This data set holds 11 point defects in crystals that contain germanium with their change in volume per atom and distance to the site's neighbours, all calculated with LDA using GPAW.

```
crystal     crystal structure                                           defect  change in volume (%)  mean distance to neighbours (Å)
Si7Ge                   P-43m                       Sn-doped, cell of 32 atoms                  1.39                           2.5166
RuGe                    P2_13                       In-doped, cell of 32 atoms                  1.21                           2.8110
Ge2SnTe2Se               P3m1                       Sb-doped, cell of 24 atoms                  1.12                           3.0374
Si2GeSn                 P-4m2  25% Pb, +2.4% biaxial strain in the (001) plane                  0.75                           2.6000
Ge7Sn                    Pmm2                       Sb-doped, cell of 32 atoms                  0.61                           2.6283
TaSi3Ge4                P-43m                                         8.33% Al                  0.29                           2.5004
Si5Ge4Sn3                P3m1                       As-doped, cell of 36 atoms                  0.17                           2.4806
Si2Ge                    P3m1                       Ga-doped, cell of 36 atoms                 −0.01                           2.3892
Si11Ge                   P3m1                       Co-doped, cell of 36 atoms                 −1.20                           2.1904
SiGeSn2                  Pmm2  25% As, +0.5% biaxial strain in the (001) plane                 −3.09                           2.5840
Si5Ge6Sn                 P3m1                                          16.7% C                 −8.82                           2.1656
```

A larger change in volume per atom tended to go with a larger distance to the site's neighbours in this table. Sn-doped Si7Ge and Sb-doped Ge7Sn did not fit this. The change in volume per atom of Sn-doped Si7Ge was larger (1.39 % against 0.61 %), but its distance to the site's neighbours, 2.5166 Å, was smaller than the 2.6283 Å of Sb-doped Ge7Sn. Likewise, As-doped Si5Ge4Sn3 had a larger change in volume per atom than SiGeSn2 with 25% As, 0.17 % compared with −3.09 %. Its distance to the site's neighbours, at 2.4806 Å, was nevertheless smaller than the 2.5840 Å recorded for SiGeSn2 with 25% As.